## Crystals that contain bismuth: formation energies

The table below lists the formation energies of 11 crystals that contain bismuth, calculated with PBEsol in Quantum ESPRESSO 7.5. No calculation is involved in the mean atomic mass, which is fixed by the chemical formula.

| crystal | formation energy (eV/atom) | mean atomic mass (u) |
|---|---|---|
| K3BiCl6 (Fm-3m) | -1.572 | 54 |
| Cd2BiSbO6 (R3) | -1.258 | 65 |
| La3In4BiO12 (Pm) | -2.276 | 64 |
| K3Bi (P6_3/mmc) | -0.383 | 82 |
| YBi3Cl12 (Im-3m) | -1.280 | 71 |
| In5BiSb3P (R3m) | -0.030 | 118 |
| Ni3Sn2Bi2 (C2/m) | -0.129 | 119 |
| AlGaIn4Bi4P2 (C222) | 0.027 | 121 |
| LiTa2BiN4 (I-4m2) | -0.411 | 79 |
| BiSb3 (R3m) | 0.004 | 144 |
| TaBiO4 (Pmn2_1) | -2.100 | 76 |

Crystals with a higher formation energy tend to have a higher mean atomic mass as well, although the relation is not strict. A counterexample is provided by Cd2BiSbO6 and TaBiO4. The former has the higher formation energy, -1.258 eV/atom as opposed to -2.100 eV/atom, but the lower mean atomic mass, 65 u as opposed to 76 u. The formation energy ranges from -2.276 eV/atom for La3In4BiO12 to 0.027 eV/atom for AlGaIn4Bi4P2.